**Films that contain cadmium: band gap and ionisation energy**

For 7 films that contain cadmium I ran AM05 calculations in SIESTA. The table gives the resulting band gap and ionisation energy. The structures were relaxed beforehand with PBE.

| crystal | crystal structure | film | band gap (eV) | ionisation energy (eV) |
|---|---|---|---|---|
| Mg4CdSe5(11-20) | R3m | 4.3 Å | 3.05 | 6.18 |
| CdZnS2(11-20) | P3m1 | 8.0 Å | 2.33 | 6.14 |
| MgCdSe2(11-20) | P3m1 | 8.6 Å | 2.22 | 6.10 |
| CdTe(10-10) | wurtzite | 4.0 Å | 1.91 | 5.39 |
| Cd4SeS3(11-20) | P3m1 | 10.6 Å | 1.73 | 5.92 |
| ZnCd2Te3(11-20) | P3m1 | 9.1 Å | 1.63 | 5.30 |
| CdHg4Se5(100) | I-4m2 | 4.4 Å | 1.56 | 5.54 |

A larger band gap tends to go with a higher ionisation energy, though not in every case. Compare CdTe(10-10) and Cd4SeS3(11-20). The band gap of CdTe(10-10) is larger (1.91 eV against 1.73 eV), but its ionisation energy, 5.39 eV, is lower than that of Cd4SeS3(11-20), 5.92 eV.